**Table of maximum gap near the Fermi level, change in volume per atom and distance to the site's neighbours for point defects in crystals that contain sulfur**

For each of 12 point defects in crystals that contain sulfur, the table gives the maximum gap near the Fermi level, change in volume per atom and distance to the site's neighbours as calculated with LDA in Quantum ESPRESSO 7.5.

| crystal | crystal structure | defect | max. gap near the Fermi level (eV) | change in volume (%) | mean distance to neighbours (Å) |
|---|---|---|---|---|---|
| ZnAlInS4 | I-4 | Ge-doped, cell of 35 atoms | 1.47 | −0.40 | 2.40 |
| Mo2TeSe2S | P3m1 | 12.5% Sb | 0.23 | 3.35 | 2.81 |
| Cd8Se7S | Pm | 7.14% As | 0.29 | −0.21 | 2.55 |
| BPS4 | I222 | 25% Ge, +2.4% biaxial strain in the (001) plane | 1.57 | −0.75 | 2.21 |
| MgZn4S5 | R3m | 20% I | 1.31 | 11.10 | 2.82 |
| RhSbS | P2_13 | 12.5% Cl | 0.61 | 1.09 | 2.53 |
| Na2SO4 | Fddd | 25% V | 3.99 | 3.14 | 1.70 |
| MgS | P6_3mc | Hg-doped, cell of 32 atoms | 2.51 | 0.73 | 2.51 |
| In2SeS | P-6m2 | 25% Cd | 0.36 | 0.06 | 2.51 |
| BeCdSeS | R3m | Sb-doped, cell of 28 atoms | 1.15 | 2.36 | 2.31 |
| Cd4Se3S | Cm | 8.33% As | 0.27 | −0.17 | 2.55 |
| ZnS | zinc blende | 25% Ag | 1.60 | 3.41 | 2.40 |

At 3.99 eV, the maximum gap near the Fermi level of Na2SO4 with 25% V is the largest in the table. The maximum gap near the Fermi level of Mo2TeSe2S with 12.5% Sb, at 0.23 eV, is the smallest. Where the distance to the site's neighbours is larger, the maximum gap near the Fermi level is generally smaller. Compare Hg-doped MgS with Sb-doped BeCdSeS: the distance to the site's neighbours is 2.51 Å for Hg-doped MgS and 2.31 Å for Sb-doped BeCdSeS, so larger for Hg-doped MgS, whereas the maximum gap near the Fermi level of Hg-doped MgS, 2.51 eV, is larger than that of Sb-doped BeCdSeS, 1.15 eV.